Table of formation energy and density of states near the Fermi level for crystals of space group Immm that contain sulfur

Calculations with PBEsol in VASP gave the formation energy and density of states near the Fermi level of 9 crystals of space group Immm that contain sulfur. The table shows the results. The column for mean atomic mass does not come from the calculations. It is taken from the formula.

```json
[
  {"crystal": "Hg2SnS3", "formation energy (eV/atom)": -0.22, "DOS within 0.2 eV of the Fermi level (states/eV per atom)": 0.26, "mean atomic mass (u)": 102.68},
  {"crystal": "Ag3SF2", "formation energy (eV/atom)": -0.68, "DOS within 0.2 eV of the Fermi level (states/eV per atom)": 0.28, "mean atomic mass (u)": 65.61},
  {"crystal": "Ag8S", "formation energy (eV/atom)": 0.18, "DOS within 0.2 eV of the Fermi level (states/eV per atom)": 0.19, "mean atomic mass (u)": 99.45},
  {"crystal": "NiAsS", "formation energy (eV/atom)": -0.12, "DOS within 0.2 eV of the Fermi level (states/eV per atom)": 0.35, "mean atomic mass (u)": 55.23},
  {"crystal": "Cd5Se4S", "formation energy (eV/atom)": -0.48, "DOS within 0.2 eV of the Fermi level (states/eV per atom)": 0.30, "mean atomic mass (u)": 91.00},
  {"crystal": "Sr2PdS3", "formation energy (eV/atom)": -1.51, "DOS within 0.2 eV of the Fermi level (states/eV per atom)": 0.38, "mean atomic mass (u)": 62.97},
  {"crystal": "Hf2TiS6", "formation energy (eV/atom)": -1.17, "DOS within 0.2 eV of the Fermi level (states/eV per atom)": 0.44, "mean atomic mass (u)": 66.36},
  {"crystal": "Mn2ZnS3", "formation energy (eV/atom)": -0.47, "DOS within 0.2 eV of the Fermi level (states/eV per atom)": 0.53, "mean atomic mass (u)": 45.24},
  {"crystal": "Ag3SCl2", "formation energy (eV/atom)": -0.25, "DOS within 0.2 eV of the Fermi level (states/eV per atom)": 0.38, "mean atomic mass (u)": 71.10}
]
```

Crystals with a higher density of states near the Fermi level mostly have a lower mean atomic mass. Hf2TiS6 and NiAsS break the pattern. The density of states near the Fermi level is 0.44 states/eV per atom for Hf2TiS6 and 0.35 states/eV per atom for NiAsS. The mean atomic mass is 66.36 u for Hf2TiS6 and 55.23 u for NiAsS, so that of Hf2TiS6 is higher. Ag3SCl2 likewise goes against the tendency when set beside Ag3SF2. Its density of states near the Fermi level of 0.38 states/eV per atom exceeds the 0.28 states/eV per atom of Ag3SF2. However, the mean atomic mass of Ag3SCl2 is higher: 71.10 u, against 65.61 u for Ag3SF2.